Band gaps of crystals that contain potassium

The following table collects band gaps for 14 crystals that contain potassium. These are calculated values, obtained with PBEsol using the unnamed code. Unlike the other columns, the mean atomic mass does not come from the calculations but from the formula of each crystal.

| crystal | structure | band gap (eV) | mean atomic mass (u) |
|---|---|---|---|
| KS | P-62m | 1.38 | 36 |
| KH | NiAs type | 3.25 | 20 |
| K4Sn | Im-3m | 0.00 | 55 |
| KI | NiAs type | 3.78 | 83 |
| K2PtBr4 | P4/mmm | 1.43 | 85 |
| K3Pd | Cu3Au type | 0.00 | 56 |
| K4OBr2 | I4/mmm | 1.00 | 47 |
| K3MoF6 | Fm-3m | 1.28 | 33 |
| KZr4As3 | R-3m | 0.00 | 79 |
| K3SBr | Pm-3m | 1.71 | 46 |
| K2Pt | Fm-3m | 1.40 | 91 |
| KI | I4/mmm | 3.90 | 83 |
| K2PtBr6 | Fm-3m | 0.99 | 84 |
| K2PdBr4 | P4/mmm | 1.18 | 72 |

The band gap is almost the same for KS and K2Pt, at 1.38 eV and 1.40 eV. Their mean atomic masses, 36 u and 91 u, differ clearly. In this table the band gap and the mean atomic mass show no clear relation to each other.